## Table of maximum shift of a host atom and outward shift of the neighbours for germanium vacancies

SevenNet 0.13.0 calculations with SevenNet-l3i5 gave the maximum shift of a host atom and outward shift of the neighbours of the 11 germanium vacancies in the table.

| crystal | crystal structure | defect | max. shift of a host atom (Å) | mean outward shift of neighbours (Å) |
|---|---|---|---|---|
| Fe3Ge | Cu3Au type | Ge vacancy, cell of 31 atoms | 0.1 | -0.057 |
| SiGe5N8 | Pm | Ge vacancy (site 1 of 5), cell of 27 atoms | 0.1 | 0.048 |
| HfGeO4 | I4_1/a | Ge vacancy, cell of 23 atoms | 0.2 | 0.149 |
| Ti3GeO8 | C2/m | Ge vacancy, cell of 47 atoms | 0.2 | 0.190 |
| MoSiGe | Pmn2_1 | Ge vacancy (8-fold site), cell of 23 atoms | 0.2 | -0.087 |
| Li4GeO4 | Cmcm | Ge vacancy, cell of 35 atoms | 0.3 | 0.245 |
| SiGe | zinc blende | Ge vacancy, cell of 31 atoms | 0.4 | -0.364 |
| SiGe2 | Imm2 | Ge vacancy (next to 4 Ge), cell of 29 atoms | 0.4 | -0.307 |
| Si3Ge11 | Cm | Ge vacancy (site 1 of 11), cell of 41 atoms | 0.4 | -0.352 |
| Ge5C | I-4m2 | Ge vacancy (site 2 of 3), cell of 29 atoms | 0.5 | -0.360 |
| Si3Ge7 | R3m | Ge vacancy (site 5 of 7), cell of 29 atoms | 0.5 | -0.400 |

A larger maximum shift of a host atom generally goes with a smaller outward shift of the neighbours here, though not in every case. An exception: the Ge vacancy in Li4GeO4 has a larger maximum shift of a host atom than the Ge vacancy in Fe3Ge (0.3 Å against 0.1 Å), yet its outward shift of the neighbours is larger (0.245 Å against -0.057 Å). A further exception is the Ge vacancy in Ti3GeO8 compared with the Ge vacancy in SiGe5N8. The maximum shift of a host atom of the Ge vacancy in Ti3GeO8 (0.2 Å) is larger than that of the Ge vacancy in SiGe5N8 (0.1 Å), but its outward shift of the neighbours (0.190 Å) is larger than that of the Ge vacancy in SiGe5N8 (0.048 Å). Crystals that contain oxygen (3 in the table) average 0.195 Å in outward shift of the neighbours, while the others average -0.235 Å.